### Results for point defects in crystals that contain oxygen: maximum shift of a host atom and defect formation energy

The table lists the maximum shift of a host atom and defect formation energy of 13 point defects in crystals that contain oxygen, as calculated with MACE-MPA-0+D3(BJ) in MACE 0.3.16.

```
crystal       crystal structure                                                                defect  max. shift of a host atom (Å)  defect formation energy (eV)
MgSn5O6                      Cm                            Sn vacancy (site 5 of 5), cell of 35 atoms                           0.51                         2.344
AlGaIn2O6                    R3                                     Li interstitial, cell of 41 atoms                           0.40                        -0.821
ZrHfGe2O8                   I-4                     Hf-on-Ge antisite (site 2 of 2), cell of 24 atoms                           0.19                        -4.919
Sc2AlInO6                    R3                     In-on-Sc antisite (site 1 of 2), cell of 40 atoms                           0.07                         4.968
HfTi3O8                    Immm                             O vacancy (site 1 of 3), cell of 35 atoms                           0.29                         4.979
ThSeO                    P4/nmm                                      H interstitial, cell of 25 atoms                           0.04                         0.912
AlGa3O6                      R3                            Ga vacancy (site 2 of 3), cell of 39 atoms                           0.21                         9.471
MgZnO2                     P3m1  Mg vacancy, −1% biaxial strain in the (0001) plane, cell of 35 atoms                           0.36                         7.036
Li4Cd2SiGeO8                 Pm                             O vacancy (site 4 of 6), cell of 31 atoms                           0.27                         4.198
MgZn2O3                  Cmc2_1                            O vacancy (next to 4 Zn), cell of 23 atoms                           0.30                         4.407
SnSiO4                       P2                             O vacancy (site 4 of 6), cell of 35 atoms                           0.43                         2.720
Mg6ZnCdO8                  P2/m                            Mg vacancy (site 4 of 4), cell of 31 atoms                           0.12                         7.168
Zn3AlInO6                   R3m                             O vacancy (site 3 of 6), cell of 32 atoms                           0.30                         4.839
```

The defect formation energy is highest for the Ga vacancy in AlGa3O6 and lowest for the Hf-on-Ge antisite in ZrHfGe2O8, with values of 9.471 eV and -4.919 eV respectively. No clear relation between the defect formation energy and the maximum shift of a host atom is seen in this table.